### Density of states near the Fermi level and Fermi velocity calculated for crystals of two elements

Using Elk 10.4.9 with PBEsol, we computed the density of states near the Fermi level and Fermi velocity of 11 crystals of two elements. The results are listed in the table. All crystals had first been relaxed with r2SCAN, and these structures were then used for the calculations. Unlike the other columns, the mean atomic mass did not come from the calculations, since it follows from the formula alone.

| crystal | structure | mean atomic mass (u) | DOS within 0.2 eV of the Fermi level (states/eV per atom) | mean Fermi velocity (×10⁵ m/s) |
|---|---|---|---|---|
| Ta3Nb | Fm-3m | 159 | 1.40 | 5.52 |
| NiRu | P4/nmm | 80 | 1.31 | 3.46 |
| RhRu | P4/nmm | 102 | 1.07 | 5.42 |
| IrRu | P4/nmm | 147 | 0.89 | 6.39 |
| WMo3 | Cmmm | 118 | 0.60 | 7.13 |
| Mo2C | CdI2 type | 68 | 0.48 | 6.27 |
| Al2Pb | CdI2 type | 87 | 0.48 | 11.99 |
| TaMo3 | Cmmm | 117 | 0.47 | 6.98 |
| AlAs | rock salt | 51 | 0.40 | 7.45 |
| ScB2 | P6/mmm | 22 | 0.32 | 5.99 |
| TiC | rock salt | 30 | 0.15 | 5.60 |

The density of states near the Fermi level ranged from 0.15 states/eV per atom for TiC to 1.40 states/eV per atom for Ta3Nb. Crystals with a higher mean atomic mass tended to have a higher density of states near the Fermi level as well.

This did not hold for WMo3 and NiRu. The mean atomic mass of WMo3 was higher, 118 u against 80 u, yet its density of states near the Fermi level was lower, 0.60 states/eV per atom against 1.31 states/eV per atom. Splitting the table into the 3 crystals that contain ruthenium and the rest gave a mean density of states near the Fermi level of 1.09 states/eV per atom for the first group and 0.54 states/eV per atom for the second.